The table lists the elastic constant C33 and elastic constant C13 of 9 crystals of space group P4/mmm, all calculated with SevenNet-0 in SevenNet 0.13.0. The calculations say nothing about whether each of these crystals can be made, and some remain purely on paper.

```
crystal    C33 (GPa)  C13 (GPa)
Mg6CdSn           53       32.3
Y2ScClO4         101       14.7
Mn2ZnNi          163       78.3
Fe3CoNi2         188      119.7
BaSnSO2          199       36.3
ZnCo2Si          232      210.4
FeNi6Pt          240      191.9
ZrHf2NbN4        499      175.0
TiNbN2           604      129.6
```

At the top of the range in elastic constant C13 stands ZnCo2Si with 210.4 GPa. At the bottom stands Y2ScClO4 with 14.7 GPa. Crystals with a higher elastic constant C13 tend to have a higher elastic constant C33 as well. ZnCo2Si and TiNbN2 run against this trend: ZnCo2Si has the higher elastic constant C13 (210.4 GPa against 129.6 GPa), yet its elastic constant C33 is lower, 232 GPa against 604 GPa.